Crystals of space group P2/m: density and mean nearest-neighbour distance

For 13 crystals of space group P2/m, the density and mean nearest-neighbour distance below were calculated with PBEsol using VASP 6.6.1.

\begin{tabular}{lrr}
\hline
crystal & density (g/cm³) & mean nearest-neighbour distance (Å) \\
\hline
ZrHf2C3 & 10.82 & 2.3088 \\
Al2CoPt & 9.97 & 2.5089 \\
Ru5Si3Ge2 & 9.52 & 2.5231 \\
Co2NiCu & 9.40 & 2.4524 \\
PdPtSe4 & 8.76 & 2.5063 \\
Mg2ZnCd3Se6 & 5.97 & 2.6613 \\
Ti6CN5 & 5.44 & 2.1026 \\
YSc2GaN4 & 5.41 & 2.2153 \\
Y3Sc2BN6 & 5.05 & 2.1333 \\
Si3Pb & 5.05 & 2.4303 \\
SrYbMg4Sb4 & 4.91 & 2.9254 \\
ScAlSeS2 & 3.34 & 2.4347 \\
Na4ScNbN4 & 2.97 & 2.2207 \\
\hline
\end{tabular}

SrYbMg4Sb4 has the largest mean nearest-neighbour distance in the table (2.9254 Å), Ti6CN5 the smallest mean nearest-neighbour distance (2.1026 Å). The density and the mean nearest-neighbour distance show no clear relation in this table. Some of these crystals exist only on paper, and calculations of this kind do not show whether all of them can be made.